# Table of calculated volume per atom, Poisson's ratio and longitudinal speed of sound for crystals that contain oxygen

Listed below are the volume per atom, Poisson's ratio and longitudinal speed of sound of 12 crystals that contain oxygen, as calculated with MACE-MPA-0 using MACE.

| crystal | structure | volume per atom (Å³) | Poisson's ratio | longitudinal speed of sound (km/s) |
|---|---|---|---|---|
| Na3SbO4 | P-43n | 15.60 | 0.3286 | 4.5 |
| MgZnCd2S2O2 | Amm2 | 19.69 | 0.3703 | 4.8 |
| ZnCdO2 | Cmmm | 15.33 | 0.3915 | 4.8 |
| MgCd6O7 | C2/m | 13.06 | 0.3323 | 5.0 |
| ScGa2BiO6 | R3 | 11.84 | 0.3121 | 5.5 |
| La2TaNbO8 | P2 | 14.10 | 0.3171 | 5.5 |
| ScInCdO4 | R3m | 14.22 | 0.3745 | 5.6 |
| Na2TaNbO6 | P4mm | 12.90 | 0.2940 | 6.4 |
| LuSc5Ta2O14 | C2 | 12.02 | 0.2668 | 6.4 |
| NaLiMn2O4 | P2/m | 10.69 | 0.2599 | 6.8 |
| ScAlIn2O6 | R3 | 11.66 | 0.3023 | 6.9 |
| Mg2TiSnO6 | R3 | 11.21 | 0.2889 | 7.4 |

With 19.69 Å³, MgZnCd2S2O2 has the largest volume per atom of all crystals in the table, whereas the volume per atom of NaLiMn2O4 is smallest, at 10.69 Å³. The longitudinal speeds of sound and volumes per atom in the table are broadly anticorrelated: crystals with a higher longitudinal speed of sound mostly show a smaller volume per atom. One deviation from the trend is found when ScInCdO4 is compared with MgCd6O7: with a higher longitudinal speed of sound (5.6 km/s against 5.0 km/s), ScInCdO4 nevertheless has a volume per atom that is larger (14.22 Å³ against 13.06 Å³). Averaged over the 4 crystals that contain cadmium, the volume per atom is 15.58 Å³. For the other crystals, the average is 12.50 Å³.